Worked example: minimum direct gap and formation energy for crystals of space group Cm

Below are 10 crystals of space group Cm. Their minimum direct gap and formation energy were computed at the r2SCAN level with VASP.

```
crystal     minimum direct gap (eV)  formation energy (eV/atom)
La3AlO6                        3.67                       -3.56
Al6PN5                         1.23                       -1.33
Ga4As3F3                       1.32                       -1.32
Ga4N3F3                        1.19                       -1.27
BeCd5SeS5                      1.69                       -0.80
Ta2Nb4Se15                     0.45                       -0.61
Al4GaAs5                       2.20                       -0.60
Al6Sb3As2P                     1.06                       -0.41
Al3InSb3As                     0.72                       -0.30
Ge2SnSe3                       0.42                       -0.24
```

Of all the crystals, Ge2SnSe3 has the highest formation energy, with -0.24 eV/atom. At the other end stands La3AlO6, with -3.56 eV/atom. A tendency appears when we sort by the formation energy. As the formation energy becomes higher, the minimum direct gap mostly becomes smaller. An example against the trend is Al4GaAs5 compared with Al6PN5. With -0.60 eV/atom against -1.33 eV/atom, Al4GaAs5 has the higher formation energy. Its minimum direct gap, however, is larger: 2.20 eV against 1.23 eV. We find the same kind of exception for Al6Sb3As2P and Ta2Nb4Se15. Here Al6Sb3As2P has the higher formation energy, -0.41 eV/atom compared with -0.61 eV/atom. Its minimum direct gap should then follow the tendency. Instead, the minimum direct gap of Al6Sb3As2P is larger, at 1.06 eV compared with 0.45 eV for Ta2Nb4Se15.